## Data set: density, mean nearest-neighbour distance and formation energy of crystals of three elements

We calculate the density, mean nearest-neighbour distance and formation energy of 11 crystals of three elements with PBE, running the unnamed code, and collect the results in this table. The mean atomic mass column needs only the formula of each crystal, not a calculation.

```
crystal   structure  density (g/cm³)  mean atomic mass (u)  mean nearest-neighbour distance (Å)  formation energy (eV/atom)
ZrTiO4       P4/mmm             5.45                 33.85                                 2.14                       −3.01
CeGd3O4        Amm2             7.05                 84.48                                 2.34                       −2.67
RuWO4       P-42_1m             8.74                 58.15                                 1.95                       −1.58
Na3LiI4        R-3m             3.69                 72.94                                 3.18                       −1.35
Zn2Cd3O5       R-3m             7.50                 54.80                                 2.27                       −1.08
Li6MnCl8      Fm-3m             2.26                 25.35                                 2.56                       −1.71
FeCoPd2      P4/mmm            10.01                 81.90                                 2.68                       −0.02
Si8GeC7          Pm             3.43                 23.84                                 1.92                       −0.04
AlCo8Mo3        R3m             9.03                 65.52                                 2.45                       −0.02
TaVN2          Pmm2            10.95                 64.98                                 2.15                       −1.09
Y2AlIn5      I4/mmm             6.67                 97.36                                 3.24                       −0.40
```

In most cases, a crystal whose mean nearest-neighbour distance is larger also has a higher mean atomic mass. The tendency does not hold for Li6MnCl8 and TaVN2. Although Li6MnCl8 has a larger mean nearest-neighbour distance (2.56 Å, against 2.15 Å for TaVN2), its mean atomic mass of 25.35 u is lower than the 64.98 u of TaVN2. A further exception involves Na3LiI4 and CeGd3O4. Na3LiI4 has the larger mean nearest-neighbour distance (3.18 Å against 2.34 Å), but its mean atomic mass is lower (72.94 u against 84.48 u).